Below are 7 crystals of space group R3m that contain nickel. We calculated their volume per atom, maximum atomic spin moment and formation energy with PBE, using VASP. Volumes from PBE are usually a little too large. So the densities are a little too low.

| crystal | volume per atom (Å³) | max. spin moment of an atom (μB) | formation energy (eV/atom) |
|---|---|---|---|
| Co2NiRu | 11.8 | 1.7 | 0.133 |
| La2ZrCo10Ni6 | 13.5 | 1.4 | −0.124 |
| La2MgNi9 | 14.5 | 0.2 | −0.296 |
| Ti5Fe3NiSb4 | 16.8 | 1.1 | −0.421 |
| Ni3CuSnP10 | 16.9 | 0.0 | −0.160 |
| Ni4PbP10 | 17.1 | 0.0 | −0.136 |
| Mn2NiAuPb2 | 20.8 | 4.0 | 0.169 |

As a rule, a higher formation energy comes with a larger maximum atomic spin moment. There may be exceptions. Compare Ni4PbP10 (formation energy −0.136 eV/atom, maximum atomic spin moment 0.0 μB) with Ti5Fe3NiSb4 (formation energy −0.421 eV/atom, maximum atomic spin moment 1.1 μB). Ni4PbP10 has the higher formation energy, yet the smaller maximum atomic spin moment.